Calculated maximum zone-centre phonon frequency without LO shift, mean nearest-neighbour distance and density for crystals that contain cadmium

This table lists the maximum zone-centre phonon frequency without LO shift, mean nearest-neighbour distance and density of 13 crystals that contain cadmium. The values were calculated with r2SCAN in the unnamed code.

```
crystal             max. phonon at Γ, no LO shift (cm⁻¹)  mean nearest-neighbour distance (Å)  density (g/cm³)
Cd2Hg2Te3Se (P3m1)                                 164.4                               2.7775              6.7
CdSe (R3m)                                         195.3                               2.6556              5.5
MgCd5Te6 (P3m1)                                    262.4                               2.8302              5.3
GaInCdO4 (Imma)                                    649.8                               2.0550              6.8
MgCd3Te2Se2 (P3m1)                                 271.4                               2.7076              5.1
CdPbTeSe (R3m)                                     133.2                               2.9853              7.6
MgCdTe2 (Pmc2_1)                                   253.5                               2.8077              4.7
MgZnCd2O4 (Amm2)                                   517.6                               2.0329              5.7
ZnCd3Se2S2 (Cmm2)                                  277.3                               2.4618              5.1
Cd3TeS2 (P3m1)                                     288.0                               2.5886              5.1
La2CdCu (P4/mmm)                                   109.0                               3.2173              7.0
HfCdN2 (P3m1)                                      666.0                               2.1793              9.7
CdS (R3m)                                          296.1                               2.5448              4.7
```

The largest mean nearest-neighbour distance in the table belongs to La2CdCu (3.2173 Å). The smallest mean nearest-neighbour distance belongs to MgZnCd2O4 (2.0329 Å). In most cases, a higher maximum zone-centre phonon frequency without LO shift goes with a smaller mean nearest-neighbour distance. Comparing MgCd5Te6 and Cd2Hg2Te3Se shows an exception. The maximum zone-centre phonon frequency without LO shift is higher for MgCd5Te6 (262.4 cm⁻¹) than for Cd2Hg2Te3Se (164.4 cm⁻¹). The mean nearest-neighbour distance, however, is larger for MgCd5Te6 (2.8302 Å) than for Cd2Hg2Te3Se (2.7775 Å). The calculations say nothing about whether a crystal can be made. Some of the crystals in this list are only on paper.